Calculated volume per atom, formation energy and net spin moment per atom for crystals that contain ruthenium

For 20 crystals that contain ruthenium, the table gives volume per atom, formation energy and net spin moment per atom. Everything in it was computed with PBE in VASP.

| crystal | volume per atom (Å³) | formation energy (eV/atom) | net moment per atom (μB) |
|---|---|---|---|
| Hf3V2In4Ru2 (Pbam) | 18.8 | −0.197 | 0.000 |
| ZrRuN2 (P4/mmm) | 11.1 | −0.547 | 0.133 |
| Sr2ZrRuO6 (Pmm2) | 13.6 | −2.518 | 0.213 |
| Hf3Ni2RuGe3 (Amm2) | 15.8 | −0.689 | 0.000 |
| Ni3Ru2Sn2 (Pnma) | 15.3 | 0.088 | 0.000 |
| VRuB (Pmma) | 10.8 | −0.539 | 0.000 |
| MnCo2RuPb2 (P-3m1) | 16.0 | 0.379 | 0.934 |
| Al2CoNiRu (I4mm) | 12.9 | −0.249 | 0.476 |
| CoNiRu2 (Pmmm) | 12.3 | 0.161 | 0.345 |
| Ta2CrRuN4 (P3m1) | 12.2 | −0.401 | 0.197 |
| Mn4Ru5Mo6 (P4_2/mnm) | 14.5 | 0.049 | 0.000 |
| Ti3Fe4RuC2 (P4/mbm) | 11.1 | −0.282 | 0.000 |
| Mn7Ru8OsSn8 (I4/mmm) | 18.0 | 0.124 | 0.086 |
| Cr3Ag4RuB2 (P4/mbm) | 14.8 | 0.505 | 0.380 |
| EuGaRu2As (I4mm) | 18.8 | −0.554 | 1.371 |
| Nb3NiRu2C3 (Pmma) | 11.7 | −0.052 | 0.000 |
| V2RuB2 (P4/mnc) | 10.1 | −0.618 | 0.000 |
| TiRuO4 (Cmmm) | 10.8 | −1.967 | 0.224 |
| Sc2FeRuO6 (R3) | 11.2 | −2.231 | 0.397 |
| CoRu5 (P-3m1) | 13.3 | 0.052 | 0.188 |

Comparing the volume per atom with the net spin moment per atom across the table, there is no clear pattern. Compare Hf3Ni2RuGe3 (volume per atom 15.8 Å³, net spin moment per atom 0.000 μB) with MnCo2RuPb2 (volume per atom 16.0 Å³, net spin moment per atom 0.934 μB): close in the first, clearly apart in the second.

PBE usually gives volumes slightly larger than measured, so densities come out slightly too low.